Calculated electron affinity, ionisation energy and minimum direct gap of films with (100) faces

Here are 15 films with (100) faces with their electron affinity, ionisation energy and minimum direct gap. Every value was computed with HSE06@PBE, and the runs were done in GPAW. The crystal structures were relaxed beforehand with PBE.

| crystal | crystal structure | film | electron affinity (eV) | ionisation energy (eV) | minimum direct gap (eV) |
|---|---|---|---|---|---|
| SiGe(100) | Pmma | 7.9 Å, H-capped | 3.062 | 5.0 | 1.89 |
| AlGa2SbAs2(100) | Imm2 | 8.4 Å | 3.814 | 5.1 | 1.32 |
| Bi2Se3(100) | Pnma | 11.7 Å | 4.193 | 5.7 | 1.61 |
| MgGeN2(100) | Pna2_1 | 8.3 Å | 3.291 | 5.7 | 2.49 |
| Ga2AsP(100) | Pmn2_1 | 5.9 Å | 4.261 | 5.9 | 2.04 |
| CaH2(100) | Pnma | 14.8 Å | 1.662 | 5.9 | 4.45 |
| GaInP2(100) | Pmn2_1 | 6.1 Å | 4.122 | 5.9 | 2.19 |
| GaInN2(100) | Pmn2_1 | 10.2 Å | 4.569 | 6.2 | 1.66 |
| CsLiBr2(100) | P4/nmm | 15.7 Å | 1.502 | 6.8 | 5.37 |
| SrI2(100) | Pnma | 6.3 Å | 2.132 | 7.0 | 4.91 |
| Zn3SO2(100) | Imm2 | 3.5 Å | 3.463 | 7.5 | 4.07 |
| HfGeO4(100) | I-4m2 | 5.8 Å | 3.692 | 7.7 | 4.22 |
| HfO2(100) | Pca2_1 | 10.6 Å | 2.369 | 8.3 | 5.92 |
| SnO2(100) | rutile | 4.8 Å | 6.166 | 9.4 | 3.35 |
| MgF2(100) | rutile | 7.0 Å | 2.752 | 11.3 | 8.66 |

The minimum direct gap and the electron affinity pull in opposite directions. A larger minimum direct gap usually means a smaller electron affinity. An exception to this trend shows up with SnO2(100) and AlGa2SbAs2(100). Although SnO2(100) has the larger minimum direct gap of the two (3.35 eV against 1.32 eV), its electron affinity is larger, at 6.166 eV against 3.814 eV. Averaged over the 4 crystals that contain gallium, the electron affinity is 4.191 eV. For the others it is 3.117 eV.